For 9 crystals of space group P-62m that contain sulfur, the table gives the lattice parameter a and density as calculated with PET-MAD-S 1.6 in UPET.

<table>
<tr><th>crystal</th><th>a (Å)</th><th>density (g/cm³)</th></tr>
<tr><td>Hf3P2S3</td><td>7.07</td><td>7.4</td></tr>
<tr><td>V3Cu2TeS6</td><td>5.51</td><td>5.0</td></tr>
<tr><td>V3Au2TeS6</td><td>5.58</td><td>6.8</td></tr>
<tr><td>V3Ag2TeS6</td><td>5.54</td><td>5.3</td></tr>
<tr><td>CaMgCuS3</td><td>6.33</td><td>3.0</td></tr>
<tr><td>Ti3P2S3</td><td>6.77</td><td>3.7</td></tr>
<tr><td>NaS</td><td>7.60</td><td>2.1</td></tr>
<tr><td>Hf3Sb2S3</td><td>7.31</td><td>7.8</td></tr>
<tr><td>Na2V3TeS6</td><td>5.59</td><td>3.8</td></tr>
</table>

The lattice parameter a ranges from 5.51 Å for V3Cu2TeS6 to 7.60 Å for NaS. There is no clear link between lattice parameter a and density here.

V3Au2TeS6 (5.58 Å) and Na2V3TeS6 (5.59 Å) hardly differ in lattice parameter a, but their density is 6.8 g/cm³ and 3.8 g/cm³. With one element replaced by the next in its group, the lattice parameter a goes up each time: V3Cu2TeS6 5.51 Å, V3Ag2TeS6 5.54 Å, V3Au2TeS6 5.58 Å.

Whether every one of these crystals can actually be made is not settled by such calculations. Some exist only on paper.